## Lattice parameter a and density of crystals with the Heusler structure that contain gallium

Listed here are 14 crystals with the Heusler structure that contain gallium with their lattice parameter a and density, as calculated with PET-OMat-S in UPET. The column of mean atomic mass needs no calculation, since the formula fixes it.

\begin{tabular}{lrrr}
\hline
crystal & a (Å) & mean atomic mass (u) & density (g/cm³) \\
\hline
MnGaPt2 & 6.22 & 128.7 & 14.2 \\
Ta2GaMo & 6.46 & 131.9 & 13.0 \\
ScGaPt2 & 6.41 & 126.2 & 12.7 \\
MnGaRh2 & 6.05 & 82.6 & 9.9 \\
TbGaAg2 & 6.85 & 111.1 & 9.2 \\
AlGaRu2 & 6.03 & 74.7 & 9.0 \\
MnGaCo2 & 5.69 & 60.6 & 8.7 \\
Ga2CoCu & 5.89 & 65.5 & 8.5 \\
GaFe2Co & 5.76 & 60.1 & 8.4 \\
AlGaCo2 & 5.73 & 53.6 & 7.6 \\
AlGaNi2 & 5.79 & 53.5 & 7.3 \\
MgGaNi2 & 5.91 & 52.9 & 6.8 \\
LiGa2Sn & 6.96 & 66.3 & 5.2 \\
LiMg2Ga & 6.66 & 31.3 & 2.8 \\
\hline
\end{tabular}

A higher density mostly goes with a higher mean atomic mass in this table. The tendency does not hold for GaFe2Co and LiGa2Sn: with 8.4 g/cm³ the density of GaFe2Co is higher than the 5.2 g/cm³ of LiGa2Sn, while the mean atomic mass of GaFe2Co, 60.1 u, is lower than that of LiGa2Sn, 66.3 u. LiGa2Sn has heavier atoms than GaFe2Co and is still less dense. The reason is the volume per atom, 21.1 Å³ for LiGa2Sn against 11.9 Å³ for GaFe2Co.